Calculated effective hole mass, minimum direct gap and volume per atom of crystals that contain cadmium

Listed below are 7 crystals that contain cadmium, each with its effective hole mass, minimum direct gap and volume per atom, all calculated with PBE+D3(BJ) as implemented in SIESTA.

```
crystal     structure  hole mass (mₑ)  minimum direct gap (eV)  volume per atom (Å³)
Mg4CdTe5          R3m            0.40                     1.85                33.944
MgZn2CdTe4         Cm            0.24                     1.45                30.740
Mg4CdSe5          R3m            0.49                     1.82                27.048
Zn2Cd2SeS3       P3m1            0.40                     0.89                22.733
CaZn6CdS8       P-42m            0.54                     2.13                21.665
CdSnO2           Imma            0.41                     1.21                17.092
CaCdSi2O6        C2/c            2.30                     3.77                12.219
```

At the extremes of the table are CaCdSi2O6, whose effective hole mass of 2.30 mₑ is the largest effective hole mass listed, and MgZn2CdTe4, whose effective hole mass of 0.24 mₑ is the smallest effective hole mass. A larger volume per atom is, for the most part, accompanied by a smaller effective hole mass. Mg4CdTe5 departs from this trend. Its volume per atom is larger than that of MgZn2CdTe4 (33.944 Å³ against 30.740 Å³), yet its effective hole mass is larger (0.40 mₑ against 0.24 mₑ).